Survey of Poisson's ratio, elastic constant C13, transverse speed of sound and bulk modulus in crystals of four elements

Calculations with MACE-MPA-0 in MACE gave the Poisson's ratio, elastic constant C13, transverse speed of sound and bulk modulus of the 11 crystals of four elements shown below.

| crystal | Poisson's ratio | C13 (GPa) | transverse speed of sound (km/s) | bulk modulus (GPa) |
|---|---|---|---|---|
| AlInCu2O5 (P6_3/mmc) | 0.409 | 131.1 | 2.3 | 147 |
| TiIrRuW (P4mm) | 0.381 | 209.9 | 2.0 | 217 |
| ScAlBi2O6 (P-6m2) | 0.351 | 106.7 | 2.5 | 132 |
| ZrHfTaN3 (P-3m1) | 0.344 | 239.6 | 2.9 | 294 |
| AlNiCuAg (P4mm) | 0.343 | 106.1 | 2.3 | 114 |
| Ta2Nb2SiC3 (R3m) | 0.323 | 172.8 | 3.1 | 237 |
| InCuSn2O6 (R3) | 0.320 | 65.1 | 2.6 | 112 |
| AlIn2As2P (P3m1) | 0.318 | 35.8 | 2.4 | 62 |
| Li3NbGa3O8 (R-3m) | 0.302 | 32.5 | 3.1 | 99 |
| MgSnPbTe3 (P3m1) | 0.277 | 30.6 | 1.8 | 40 |
| Mg2SnPBr3 (P4/mmm) | 0.270 | 16.1 | 2.2 | 35 |

A higher bulk modulus generally goes with a higher elastic constant C13. Ta2Nb2SiC3 and TiIrRuW depart from this. Ta2Nb2SiC3 has the higher bulk modulus (237 GPa against 217 GPa), yet its elastic constant C13 is lower (172.8 GPa against 209.9 GPa). No crystal in the table exceeds the bulk modulus of ZrHfTaN3, which is 294 GPa. None falls below that of Mg2SnPBr3, which is 35 GPa. Averaged over the 3 crystals that contain tin, the bulk modulus is 62 GPa. The remaining crystals average 163 GPa.